## The density, volume per atom and formation energy of crystals that contain strontium

The table below lists the density, volume per atom and formation energy of 8 crystals that contain strontium, all calculated with PBE in CP2K 2026.2.

| crystal | density (g/cm³) | volume per atom (Å³) | formation energy (eV/atom) |
|---|---|---|---|
| Sr4Sn3 (I-43d) | 4.389 | 38.2 | −0.45 |
| SrGaGeH (P3m1) | 4.782 | 20.1 | −0.47 |
| SrHgPbSe3 (P-6) | 5.100 | 39.7 | −0.53 |
| Ba2SrSn3O9 (Cmmm) | 6.470 | 14.8 | −2.04 |
| Sr2NbSbO6 (Pmm2) | 4.680 | 17.2 | −2.32 |
| Ba3SrZr4O12 (Pm) | 5.801 | 15.1 | −3.28 |
| SrZrO3 (Imma) | 5.244 | 14.4 | −3.30 |
| Ba2SrHf3O9 (Cmmm) | 7.938 | 14.5 | −3.43 |

Among these crystals, Sr4Sn3 has the highest formation energy (−0.45 eV/atom). The lowest value, −3.43 eV/atom, is found for Ba2SrHf3O9. One trend stands out: when the formation energy is higher, the volume per atom is in most cases larger too. Looking closely, Sr4Sn3 and SrHgPbSe3 do not fit the pattern. The formation energy is −0.45 eV/atom for Sr4Sn3 and −0.53 eV/atom for SrHgPbSe3, while the volume per atom is 38.2 Å³ for Sr4Sn3 and 39.7 Å³ for SrHgPbSe3, so the volume per atom of Sr4Sn3 is smaller. Splitting the table into two groups helps. Those that contain oxygen, 5 crystals in all, average −2.87 eV/atom in formation energy, compared with −0.48 eV/atom for the rest. One caution: a calculation like this cannot show that all of these crystals can be made, and some of them exist only on paper.